For 6 point defects in crystals that contain magnesium, the gap between filled and empty levels, change in volume per atom and distance to the site's neighbours were calculated with r2SCAN+rVV10 using the unnamed code, and the results are collected in the table below.

```
crystal     crystal structure                      defect  gap between filled and empty levels (eV)  change in volume (%)  mean distance to neighbours (Å)
MgTe                 wurtzite  Si-doped, cell of 36 atoms                                     0.000                 −0.53                           2.7114
MgAg2SnTe4              I-42m  In-doped, cell of 40 atoms                                     0.000                  0.77                           2.8332
Ba2MgAs2               Cmc2_1  Rb-doped, cell of 30 atoms                                     0.000                  0.22                           3.4090
Mg3BN3               P6_3/mmc  Ga-doped, cell of 56 atoms                                     1.561                  1.53                           1.7315
MgCu2SiS4              Pmn2_1  Ge-doped, cell of 32 atoms                                     1.777                  0.85                           2.2327
MgAl2O4                  Cmcm                     6.25% S                                     4.826                  7.36                           2.2087
```

Crystals with a larger gap between filled and empty levels generally have a larger change in volume per atom as well, although the trend is not without exceptions. The tendency does not hold for Ge-doped MgCu2SiS4 and Ga-doped Mg3BN3. The gap between filled and empty levels is 1.777 eV for Ge-doped MgCu2SiS4 and 1.561 eV for Ga-doped Mg3BN3, while the change in volume per atom is 0.85 % and 1.53 % respectively, so the change in volume per atom of Ge-doped MgCu2SiS4 is smaller.